For 11 crystals that contain zinc I calculated the density, mean nearest-neighbour distance and minimum direct gap with PBE, using GPAW, and collected the results in the table below. Keep in mind that the mean atomic mass comes from the formula, not from the calculations.

| crystal | structure | density (g/cm³) | mean atomic mass (u) | mean nearest-neighbour distance (Å) | minimum direct gap (eV) |
|---|---|---|---|---|---|
| HfZnCdGeO6 | R3 | 7.643 | 52 | 1.9855 | 2.3 |
| Zn4SiSnO8 | P2/m | 5.950 | 38 | 1.9371 | 1.6 |
| ZnCd3Te2Se2 | Cmm2 | 5.471 | 102 | 2.6310 | 0.5 |
| Zn2Cd2HgS5 | Cm | 5.038 | 72 | 2.4416 | 0.9 |
| MgZnGeO3 | P3m1 | 4.276 | 35 | 2.0225 | 1.2 |
| Zn8SeS7 | P3m1 | 4.177 | 52 | 2.3618 | 1.5 |
| Ca2MgZn3O6 | R3 | 3.935 | 33 | 2.0271 | 1.7 |
| Cs2Zn3SN2 | P6/mmm | 3.534 | 65 | 2.4836 | 0.3 |
| MgZn3S4 | P-43m | 3.469 | 44 | 2.3754 | 2.3 |
| Mg2Zn2SeS3 | Pm | 3.275 | 44 | 2.4118 | 2.0 |
| NaZnP2HO7 | P-1 | 3.201 | 22 | 1.5675 | 4.6 |

If you sort by mean nearest-neighbour distance, ZnCd3Te2Se2 comes out on top with 2.6310 Å and NaZnP2HO7 at the bottom with 1.5675 Å. Mean nearest-neighbour distance and mean atomic mass broadly move in the same direction in this set: a larger mean nearest-neighbour distance tends to come with a higher mean atomic mass. Compare Ca2MgZn3O6 with HfZnCdGeO6. Although Ca2MgZn3O6 has the larger mean nearest-neighbour distance, 2.0271 Å against 1.9855 Å, its mean atomic mass of 33 u is lower than that of HfZnCdGeO6, 52 u.